The table lists 10 films with (010) faces with their band gap and mean nearest-neighbour distance, all calculated with r2SCAN in VASP.

```
crystal	crystal structure	film	band gap (eV)	mean nearest-neighbour distance (Å)
Ta2O5(010)	Cmmm	19.5 Å	1.4	1.933
MgZnO2(010)	Pmc2_1	16.8 Å	2.1	1.941
HfO2(010)	P2_1/c	5.2 Å	2.4	1.962
TaWO4(010)	Cmmm	14.1 Å	0.0	1.972
Au2O3(010)	Fdd2	9.6 Å	0.4	1.976
Hf4CN3(010)	C2/m	8.0 Å	0.0	2.170
NiGe(010)	Pnma	5.2 Å	0.0	2.304
Cu2Pt(010)	P2_1/m	5.4 Å	0.0	2.501
TiSi(010)	Cmmm	8.3 Å	0.0	2.630
TaW(010)	Cmme	11.5 Å	0.0	2.740
```

Of the crystals in the table, TaW(010) has the largest mean nearest-neighbour distance, 2.740 Å, and Ta2O5(010) the smallest, 1.933 Å. In most cases a crystal whose band gap is larger than another's has a mean nearest-neighbour distance that is smaller. This does not hold for HfO2(010) against Ta2O5(010). With 2.4 eV its band gap is larger than the 1.4 eV of Ta2O5(010), but its mean nearest-neighbour distance is larger: 1.962 Å compared with 1.933 Å.